# Data set of point defects in crystals that contain indium with defect formation energy and maximum gap near the Fermi level

This table lists 11 point defects in crystals that contain indium with their defect formation energy and maximum gap near the Fermi level. All values were calculated with PBEsol in VASP 6.6.1.

```
crystal     crystal structure                                                      defect  defect formation energy (eV)  max. gap near the Fermi level (eV)
Ga2In2AsP3                R3m  In-on-Ga antisite (next to 1 As and 3 P), cell of 32 atoms                         0.228                                0.22
InAlN2                   P3m1                         In-on-Al antisite, cell of 36 atoms                         2.543                                0.87
Sc2GaInO6                  R3           Ga-on-Sc antisite (site 1 of 2), cell of 40 atoms                         4.295                                3.04
Sc2GaIn2N5                R3m                   N vacancy (site 3 of 5), cell of 29 atoms                         2.866                                1.25
InBiSe3                     –                  In-on-Bi antisite, sheet, cell of 35 atoms                        -0.290                                1.12
ScAlInN3                 P3m1                         In-on-Al antisite, cell of 24 atoms                         3.240                                1.60
AlGaIn2O6                  R3                  In vacancy (site 1 of 2), cell of 39 atoms                         7.986                                2.14
Al3InO6                    R3                  Al vacancy (site 1 of 3), cell of 39 atoms                        11.864                                3.31
Al3Ga2InN6                 Cm                   N vacancy (site 2 of 6), cell of 35 atoms                         4.539                                1.89
InBr                     Cmcm                           Li interstitial, cell of 25 atoms                        -0.369                                0.52
Ga3InAs2P2                 Pm          Ga-on-In antisite (next to 4 As), cell of 32 atoms                        -0.386                                0.53
```

A larger maximum gap near the Fermi level usually goes with a higher defect formation energy in this table, with some exceptions. Against this tendency, the Ga-on-In antisite in Ga3InAs2P2 has a larger maximum gap near the Fermi level than the In-on-Ga antisite in Ga2In2AsP3 (0.53 eV against 0.22 eV) but a lower defect formation energy (-0.386 eV against 0.228 eV). At the top end of the defect formation energy range stands the Al vacancy in Al3InO6 with 11.864 eV. The bottom end is the Ga-on-In antisite in Ga3InAs2P2 with -0.386 eV. The defects are neutral, and their energies are for atoms exchanged with the pure elements.